This table gives change in volume per atom and gap between filled and empty levels for 8 boron-doped crystals that contain phosphorus. None of these values are measured. They come from r2SCAN calculations carried out in the unnamed code.

```
crystal     crystal structure                     defect  change in volume (%)  gap between filled and empty levels (eV)
Al3GaP2N2                P3m1  B-doped, cell of 32 atoms                   4.5                                     0.327
ZnAlPS                    R3m  B-doped, cell of 64 atoms                  -1.3                                     0.000
BeSnAsP                    Cc  B-doped, cell of 32 atoms                  -1.4                                     0.000
GaP               zinc blende  B-doped, cell of 54 atoms                  -1.8                                     1.709
Al5Ga3AsP7                R3m  B-doped, cell of 48 atoms                  -2.0                                     1.656
ZnSiP2                  I-42d  B-doped, cell of 32 atoms                  -2.7                                     0.000
ZnSnP2                  I-42d  B-doped, cell of 40 atoms                  -3.9                                     0.000
InP               zinc blende  B-doped, cell of 32 atoms                  -4.5                                     1.053
```

Of the crystals in the table, 3 contain gallium. Their mean gap between filled and empty levels is 1.231 eV, while the others average 0.211 eV. Sorting the table by gap between filled and empty levels does not bring the change in volume per atom into any recognizable order.